The table lists the band gaps of 7 crystals of space group Fm-3m that contain oxygen, calculated with HSEsol in VASP. The structures used here come from an earlier relaxation with LDA. The mean atomic mass is simply worked out from the formula, not obtained from the calculations.

| crystal | band gap (eV) | mean atomic mass (u) |
|---|---|---|
| Ba2TaSbO6 | 2.57 | 67.3 |
| SrTi2PbO6 | 3.08 | 48.7 |
| KLaTi2O6 | 3.23 | 37.0 |
| Ba2TaAsO6 | 3.24 | 62.7 |
| BaSrTi2O6 | 3.26 | 41.7 |
| Ba2TaBiO6 | 3.55 | 76.1 |
| Sr2ZrTiO6 | 4.01 | 41.0 |

In this table, the mean atomic mass and the band gap show no clear relation to each other.